### Point defects in crystals that contain germanium, with calculated distance to the site's neighbours and change in volume per atom

For 13 point defects in crystals that contain germanium, the distance to the site's neighbours and change in volume per atom given here were computed at the PET-MAD-S 1.6 level using UPET.

```
crystal      crystal structure                      defect  mean distance to neighbours (Å)  change in volume (%)
Ba2Ge                     Pnma                    6.25% Sr                           3.2911                  -0.9
Ti2Si3Ge                  C222                    16.7% Ga                           2.7092                   2.1
YNbBe2SiGe                P3m1                      25% Sb                           2.3321                   3.1
Al6Ge5                    R-3c  Zn-doped, cell of 44 atoms                           2.5953                  -0.3
Ge2Sn3                      Cm                    8.33% Si                           2.8954                   0.1
Ni3Pd3Si2Ge                P-6  Bi-doped, cell of 27 atoms                           2.6892                   4.6
NaGe3P3                 Pmc2_1  Si-doped, cell of 28 atoms                           2.4049                  -1.3
SiGe4Sn3                  P3m1                    6.25% Sb                           2.7601                   1.8
NiPdSiGe                  Pmm2                    12.5% Sn                           2.7039                   1.7
Si6GeSn                  P-42m  Sb-doped, cell of 32 atoms                           2.5998                   1.4
SiGe9                      R3m  As-doped, cell of 40 atoms                           2.4929                   0.4
CaSiGe                     R3m  Ga-doped, cell of 36 atoms                           2.5492                   0.7
Ti4Co7Ge6                Im-3m                    16.7% Sb                           2.5009                   3.5
```

Within this table, knowing the distance to the site's neighbours of a crystal gives little indication of its change in volume per atom. For As-doped SiGe9 the distance to the site's neighbours is 2.4929 Å and the change in volume per atom 0.4 %. For Ti4Co7Ge6 with 16.7% Sb the values are 2.5009 Å and 3.5 %, so only the change in volume per atom differs appreciably. Of the crystals in the table, 8 contain silicon. Their mean change in volume per atom is 2.0 %, while that of the rest is 0.2 %. The change in volume per atom is largest for Bi-doped Ni3Pd3Si2Ge and smallest for Si-doped NaGe3P3, with values of 4.6 % and -1.3 % respectively.